Calculations with rev-vdW-DF2 in VASP 6.6.1 were carried out for 8 lead-doped crystals that contain tellurium. The resulting distance to the site's neighbours and substitution energy are summarized in the table.

| crystal | crystal structure | defect | mean distance to neighbours (Å) | substitution energy (eV) |
|---|---|---|---|---|
| AuGe2SbTe5 | P3m1 | Pb-doped, cell of 36 atoms | 3.1883 | -0.4 |
| GeSb2Te2S2 | R3m | Pb-doped, cell of 28 atoms | 3.0454 | -0.4 |
| GeSb2Te4 | R3m | Pb-doped, cell of 28 atoms | 3.1862 | -0.4 |
| GeSb4Te7 | P-3m1 | Pb-doped, cell of 36 atoms | 3.2089 | -0.3 |
| GaGe2SbTe5 | P3m1 | Pb-doped, cell of 36 atoms | 3.1763 | -0.3 |
| SnBiSbTe4 | R3m | Pb-doped, cell of 28 atoms | 3.2189 | -0.1 |
| GeBi2Te4 | R-3m | Pb-doped, cell of 28 atoms | 3.2134 | 0.1 |
| In2TeSe | P6_3mc | Pb-doped, cell of 32 atoms | 2.9929 | 0.9 |

Values of the distance to the site's neighbours range from 2.9929 Å for Pb-doped In2TeSe to 3.2189 Å for Pb-doped SnBiSbTe4. For the crystals considered here, substitution energy and distance to the site's neighbours vary largely independently of each other. The energies reported are those of neutral defects, for which atoms are exchanged with the pure elements.